## Volume per atom and bulk modulus for crystals that contain phosphorus

The table lists the volume per atom and bulk modulus of 12 crystals that contain phosphorus, calculated with PET-OMat-S in UPET 0.3.1.

| crystal | volume per atom (Å³) | bulk modulus (GPa) |
|---|---|---|
| B3PN2 (P3m1) | 7.73 | 248.98 |
| GaB4PN4 (R3m) | 8.13 | 237.26 |
| FeP (I4/mmm) | 12.21 | 205.72 |
| TaNbAsP (Pmn2_1) | 16.88 | 181.43 |
| Al2InP2N (I-4m2) | 18.19 | 91.56 |
| Al4As3P (Amm2) | 22.85 | 70.60 |
| Ga5As4P (I-4) | 23.19 | 62.96 |
| Ca3Au3Sb2P (P-6) | 23.29 | 58.40 |
| In5AsP3N (Imm2) | 24.57 | 62.80 |
| Zn2Pb2As3P (C2) | 26.89 | 48.94 |
| Ga5Sb3AsP (R3m) | 26.90 | 50.77 |
| Na6SbPTe8 (Amm2) | 31.55 | 16.93 |

- The bulk modulus ranges from 16.93 GPa for Na6SbPTe8 to 248.98 GPa for B3PN2.
- A larger volume per atom tends to go with a lower bulk modulus.
- In5AsP3N is an exception: its volume per atom is larger than that of Ca3Au3Sb2P (24.57 Å³ against 23.29 Å³), yet its bulk modulus is higher (62.80 GPa against 58.40 GPa).
- Crystals that contain antimony (3 in the table) average 42.03 GPa in bulk modulus, the remaining ones 134.47 GPa.

Calculations of this kind do not show whether all of these crystals can be made. Some exist only on paper.